Elastic constant C13, elastic constant C33 and maximum zone-centre phonon frequency without LO shift of crystals of space group P4/mmm

For 11 crystals of space group P4/mmm, the elastic constant C13, elastic constant C33 and maximum zone-centre phonon frequency without LO shift were computed at the SevenNet-l3i5 level in SevenNet and are listed here.

\begin{tabular}{lrrr}
\hline
crystal & C13 (GPa) & C33 (GPa) & max. phonon at Γ, no LO shift (cm⁻¹) \\
\hline
TlBiSeS & 28.7 & 109.7 & 138.24 \\
WMoN2 & 263.9 & 428.5 & 215.52 \\
Cu6PdSn & 122.2 & 148.8 & 224.06 \\
CuAgF2 & 49.8 & 58.5 & 260.43 \\
Co2NiCu3 & 156.8 & 203.7 & 323.09 \\
CoMoSi4 & 165.0 & 333.1 & 413.54 \\
Ba2MnHgO4 & 9.7 & 25.7 & 422.22 \\
Ti2Al8NiCu & 74.2 & 203.0 & 423.01 \\
YScN2 & 101.3 & 331.6 & 506.26 \\
BaSrTa2O6 & 99.8 & 345.5 & 602.97 \\
SrSiB12 & 52.9 & 339.3 & 1230.65 \\
\hline
\end{tabular}

Crystals with a higher elastic constant C33 mostly had a higher elastic constant C13 as well, though not in every case. SrSiB12 and Cu6PdSn went against the tendency. The elastic constant C33 was higher for SrSiB12 (339.3 GPa) than for Cu6PdSn (148.8 GPa), while the elastic constant C13 of SrSiB12 (52.9 GPa) was lower than that of Cu6PdSn (122.2 GPa). The elastic constant C33 hardly separated CoMoSi4 (333.1 GPa) from SrSiB12 (339.3 GPa). The elastic constant C13 did: 165.0 GPa for CoMoSi4, 52.9 GPa for SrSiB12.